## Crystals of space group C222 that contain selenium compared by band gap and mean nearest-neighbour distance

Here are 17 crystals of space group C222 that contain selenium. Their band gap and mean nearest-neighbour distance were calculated with r2SCAN in VASP 6.6.1.

```
crystal       band gap (eV)  mean nearest-neighbour distance (Å)
Hg3Te2Se              0.000                               2.7536
Hg6Te4SeS             0.000                               2.7315
Ge2BiSb3Se8           0.000                               2.8128
ZrTi3Se8              0.000                               2.5430
ZrHfTi2Se8            0.000                               2.5702
ZrHfGe2Se8            0.233                               2.5529
Zr3HfSe8              0.260                               2.6532
Sc4Cu2AsPSe4          0.711                               2.5108
ZrHfSi2Se8            0.736                               2.4813
Zn3Te2Se              0.849                               2.6029
Cd6Te4SeS             0.997                               2.7158
Cd2TeSe               1.000                               2.7073
ZnBeCd3Te4Se          1.405                               2.5955
MgZnCd3Te4Se          1.445                               2.6992
Zn6Te4SeS             1.576                               2.5189
Mg3Te2Se              1.838                               2.7265
Mg6Te4SeS             2.725                               2.6488
```

I see no consistent link between the band gap and the mean nearest-neighbour distance in these data. Mean band gap: 2.003 eV for the 3 crystals that contain magnesium, 0.555 eV for the others. Down the group, the band gap goes down step by step (Zn6Te4SeS 1.576 eV, Cd6Te4SeS 0.997 eV, Hg6Te4SeS 0.000 eV).